**Surface energy, band gap and ionisation energy of films that contain oxygen**

This table lists 11 films that contain oxygen. For each one it gives the surface energy, band gap and ionisation energy. All values were calculated with LDA in GPAW.

```json
[
  {"crystal": "BaCO3(001)", "crystal structure": "Pnma", "film": "17.8 Å", "surface energy (J/m²)": 0.7, "band gap (eV)": 3.7, "ionisation energy (eV)": 4.419},
  {"crystal": "HfO2(100)", "crystal structure": "P4_2/nmc", "film": "5.3 Å", "surface energy (J/m²)": 2.1, "band gap (eV)": 2.4, "ionisation energy (eV)": 4.800},
  {"crystal": "CaZrO3(11-20)", "crystal structure": "P3m1", "film": "3.5 Å", "surface energy (J/m²)": 1.2, "band gap (eV)": 3.6, "ionisation energy (eV)": 5.814},
  {"crystal": "ZnO(100)", "crystal structure": "P4_2/mnm", "film": "11.1 Å", "surface energy (J/m²)": 0.8, "band gap (eV)": 1.0, "ionisation energy (eV)": 5.929},
  {"crystal": "Au4S3O3(100)", "crystal structure": "C2", "film": "12.9 Å", "surface energy (J/m²)": 1.2, "band gap (eV)": 0.2, "ionisation energy (eV)": 6.055},
  {"crystal": "ZrHfO4(010)", "crystal structure": "Pmmn", "film": "3.5 Å", "surface energy (J/m²)": 1.2, "band gap (eV)": 3.7, "ionisation energy (eV)": 6.359},
  {"crystal": "Al2O3(0001)", "crystal structure": "R-3c", "film": "8.6 Å", "surface energy (J/m²)": 2.1, "band gap (eV)": 4.8, "ionisation energy (eV)": 6.706},
  {"crystal": "AlInO3(11-20)", "crystal structure": "R3c", "film": "7.7 Å", "surface energy (J/m²)": 1.6, "band gap (eV)": 1.8, "ionisation energy (eV)": 6.865},
  {"crystal": "Ga2O3(0001)", "crystal structure": "R-3c", "film": "9.0 Å", "surface energy (J/m²)": 1.6, "band gap (eV)": 2.9, "ionisation energy (eV)": 7.403},
  {"crystal": "HfSnO4(100)", "crystal structure": "Cmmm", "film": "10.1 Å", "surface energy (J/m²)": 1.3, "band gap (eV)": 1.3, "ionisation energy (eV)": 7.592},
  {"crystal": "TiSnO4(100)", "crystal structure": "I-4m2", "film": "3.8 Å", "surface energy (J/m²)": 0.9, "band gap (eV)": 3.0, "ionisation energy (eV)": 8.044}
]
```

Which crystal has the highest ionisation energy? That's TiSnO4(100), at 8.044 eV. The lowest belongs to BaCO3(001), at 4.419 eV. In this set of crystals, the ionisation energy and the surface energy don't show a clear connection.